# Densities of states near the Fermi level for a set of crystals that contain cadmium

For 7 crystals that contain cadmium, we calculated the densities of states near the Fermi level with PBE in CP2K 2026.2, and the results are collected in the table below. For the geometries, we relied on an earlier relaxation with rev-vdW-DF2. The mean atomic mass is not a calculated quantity but follows directly from the chemical formula.

```
crystal             mean atomic mass (u)  DOS within 0.2 eV of the Fermi level (states/eV per atom)
CdMoCl6 (R-3m)                      52.6                                                      0.662
CdCu3S4 (P4mm)                      53.9                                                      0.338
CdPtGe2O4 (Cm)                      64.6                                                      0.240
CdSnSe2 (P4mm)                      97.3                                                      0.208
Cd3SnTe2Se2 (P4mm)                 108.6                                                      0.255
CdSnTe2 (P4mm)                     121.6                                                      0.388
CdSnPbTe4 (R3m)                    135.5                                                      0.574
```

At 0.662 states/eV per atom, the density of states near the Fermi level of CdMoCl6 is the highest in the table. That of CdSnSe2, 0.208 states/eV per atom, is the lowest. No clear relation between mean atomic mass and density of states near the Fermi level is apparent in this table.